This table contains Fermi velocity and density of states near the Fermi level of 10 crystals of two elements, computed at the LDA (VWN) level with FLEUR MaX-R8.1. The geometries used here were obtained from an earlier relaxation with PBE+D3(BJ).

```
crystal,structure,mean Fermi velocity (×10⁵ m/s),DOS within 0.2 eV of the Fermi level (states/eV per atom)
CoI2,P4/mmm,2.3,1.9
VTe2,CdI2 type,2.9,0.9
TiN,I4/mmm,3.6,0.6
CrN,I4/mmm,3.3,0.6
WP2,I4/mmm,6.8,0.6
Ca2As,antifluorite,4.7,0.5
WN,I4/mmm,3.8,0.4
Ca2N,R-3m,4.3,0.3
HfTe2,CdI2 type,5.2,0.3
WGe2,I4/mmm,4.7,0.3
```

In general, the Fermi velocity is lower where the density of states near the Fermi level is higher. Not all crystals follow this pattern. For WP2, the density of states near the Fermi level is 0.6 states/eV per atom and thus higher than the 0.3 states/eV per atom of Ca2N, while the Fermi velocity of WP2 (6.8 ×10⁵ m/s) is higher than that of Ca2N (4.3 ×10⁵ m/s).

Among the listed crystals, 3 contain tungsten. Their mean Fermi velocity is 5.1 ×10⁵ m/s, compared with 3.8 ×10⁵ m/s for the rest. The Fermi velocity ranges from 2.3 ×10⁵ m/s for CoI2 to 6.8 ×10⁵ m/s for WP2.